Crystals of space group R3m that contain phosphorus compared by elastic constant C13 and volume per atom

The table below lists the elastic constant C13 and volume per atom of 10 crystals of space group R3m that contain phosphorus, all calculated with PET-OMat-S in UPET.

| crystal | C13 (GPa) | volume per atom (Å³) |
|---|---|---|
| AlB3As2P2 | 84.3 | 14.67 |
| Al5AsP4 | 39.8 | 21.39 |
| ZnGeAsP | 31.4 | 22.29 |
| AlGa6As4P3 | 30.9 | 22.48 |
| Al7As5P2 | 35.5 | 22.75 |
| Al5Sb2P3 | 36.2 | 24.30 |
| Al4In3As4P3 | 32.8 | 24.72 |
| Al2SbP | 33.3 | 25.27 |
| In5AsP4 | 29.2 | 27.07 |
| GaInBiP | 19.8 | 29.77 |

There is a general tendency for the elastic constant C13 to be lower where the volume per atom is larger, with some exceptions. Al5Sb2P3 and ZnGeAsP go against it. The volume per atom of Al5Sb2P3 is larger than that of ZnGeAsP (24.30 Å³ and 22.29 Å³), but the elastic constant C13 of Al5Sb2P3 is higher: 36.2 GPa compared with 31.4 GPa. The 7 crystals that contain aluminium have a mean elastic constant C13 of 41.8 GPa. The rest come to 26.8 GPa.